**Calculated maximum atomic spin moment and volume per atom for crystals that contain gallium**

The following table covers 15 crystals that contain gallium and gives their maximum atomic spin moment and volume per atom as calculated with PBE in VASP 6.6.1.

```
crystal             structure  max. spin moment of an atom (μB)  volume per atom (Å³)
Lu3Ga8Co3                Immm                              0.00                  16.8
LaGa3Fe10C               Fmm2                              2.55                  13.4
ScMn6GaSn5              P-6m2                              2.42                  17.0
Mn10Ga3As3              P-62m                              3.23                  13.8
Sc2Ga9Co3                Cmcm                              0.00                  15.1
GaFeO3       cubic perovskite                              2.40                  10.4
Ga3Fe4Co8Si              R-3m                              2.83                  11.6
GaCuO2                   P3m1                              0.14                  12.6
Hf2GaCo2               P4/mbm                              0.00                  15.7
TiGaCoNi                 P4mm                              0.77                  12.9
TaV2Ga2                P4/mbm                              0.00                  15.1
DyGa2                  P6/mmm                              4.61                  21.8
CaGa9Ni2               P6/mmm                              0.00                  17.9
YGaFe6Ge5                P6mm                              1.82                  14.1
Hf2MnGa2Si               Pbcm                              3.16                  17.1
```

These results do not tie the volume per atom to the maximum atomic spin moment in any consistent way.